Basal-plane lattice thermal conductivity at 300 K and Debye temperature for a set of crystals that contain arsenic

The table below lists the basal-plane lattice thermal conductivity at 300 K and Debye temperature of 9 crystals that contain arsenic, calculated with PBEsol in the unnamed code.

```
crystal             basal-plane lattice thermal conductivity at 300 K (W/(m K))  elastic Debye temperature (K)
Al5SbAsP3 (R3m)                                                            29.0                         417.54
Ga5InAs6 (P3m1)                                                            18.4                         304.41
AlGa2SbAs2 (P3m1)                                                          22.1                         300.61
Al5Sb4As (R3m)                                                             28.8                         294.98
In2AsP (I-42d)                                                             33.6                         263.38
Ga3InSb2As2 (P3m1)                                                         15.4                         260.08
In2CuAsS2 (I-4m2)                                                           7.2                         258.05
In5SbAsP3 (R3m)                                                            10.4                         248.10
GaIn6As7 (R3m)                                                             14.8                         244.76
```

There is a general tendency for the basal-plane lattice thermal conductivity at 300 K to be higher in crystals whose Debye temperature is higher. The tendency does not hold for Ga5InAs6 and In2AsP. Although the Debye temperature of Ga5InAs6 is higher (304.41 K, compared with 263.38 K), its basal-plane lattice thermal conductivity at 300 K of 18.4 W/(m K) is lower than the 33.6 W/(m K) of In2AsP. Of the crystals in the table, Al5SbAsP3 has the highest Debye temperature (417.54 K) and GaIn6As7 the lowest (244.76 K). In2AsP and Ga3InSb2As2 have nearly the same Debye temperature (263.38 K and 260.08 K) but clearly different values of the basal-plane lattice thermal conductivity at 300 K (33.6 W/(m K) and 15.4 W/(m K)).